Molybdenum vacancies: defect formation energy, maximum shift of a host atom and outward shift of the neighbours

The table below lists the defect formation energy, maximum shift of a host atom and outward shift of the neighbours of 8 molybdenum vacancies. I calculated all values with PBE in the unnamed code.

\begin{tabular}{lrrrrr}
\hline
crystal & crystal structure & defect & defect formation energy (eV) & max. shift of a host atom (Å) & mean outward shift of neighbours (Å) \\
\hline
MoTe2 & – & Mo vacancy, sheet, cell of 35 atoms & 1.681 & 0.45 & -0.024 \\
V2Mo8Si3Ge3 & C2 & Mo vacancy (13-fold site), cell of 31 atoms & 1.580 & 0.26 & -0.031 \\
Ba2CaMoO6 & I4/m & Mo vacancy, cell of 39 atoms & 17.059 & 0.21 & 0.059 \\
LaMo6S8 & R-3 & Mo vacancy, cell of 29 atoms & 2.519 & 0.13 & -0.025 \\
TiMo7N8 & P3m1 & Mo vacancy (site 1 of 3), cell of 31 atoms & 1.166 & 0.12 & 0.002 \\
MoSi2 & P6\_222 & Mo vacancy, cell of 26 atoms & 1.567 & 0.12 & -0.053 \\
VMoN2 & P6\_3/mmc & Mo vacancy, cell of 31 atoms & 1.518 & 0.08 & 0.007 \\
W3Mo & Cmmm & Mo vacancy, cell of 35 atoms & 3.199 & 0.02 & -0.009 \\
\hline
\end{tabular}

No crystal in the table has a defect formation energy above that of the Mo vacancy in Ba2CaMoO6 (17.059 eV) or below that of the Mo vacancy in TiMo7N8 (1.166 eV). In this table, maximum shift of a host atom and defect formation energy are not related in any clear way.

All defects here are neutral. Their energies refer to atoms exchanged with the pure elements.